The values of volume per atom and minimum direct gap in the table come from TPSS calculations in VASP 6.6.1 on 11 crystals of four elements.

| crystal | structure | volume per atom (Å³) | minimum direct gap (eV) |
|---|---|---|---|
| MgCdSnO3 | Pmm2 | 17.874 | 1.14 |
| LuYSi2O7 | C2 | 12.754 | 5.06 |
| Ba2ZrPbO6 | Fm-3m | 15.470 | 2.32 |
| Rb2AgSbCl6 | Fm-3m | 30.969 | 2.46 |
| Zr2TiPb3O9 | Pm | 14.038 | 2.66 |
| Ag2GePbTe4 | Ama2 | 31.243 | 0.53 |
| Cd2SnPb2S5 | R3m | 23.721 | 0.74 |
| AlGaCu2O4 | P-3m1 | 10.603 | 2.11 |
| Al2InBN4 | P3m1 | 10.660 | 0.98 |
| ScTaPb2O6 | Amm2 | 13.895 | 2.77 |
| Rb2AgBiCl6 | Fm-3m | 31.971 | 2.89 |

The volume per atom ranges from 10.603 Å³ for AlGaCu2O4 to 31.971 Å³ for Rb2AgBiCl6. The volume per atom does not follow the minimum direct gap in any clear way here. The 3 crystals that contain silver have a mean volume per atom of 31.394 Å³, the others one of 14.877 Å³.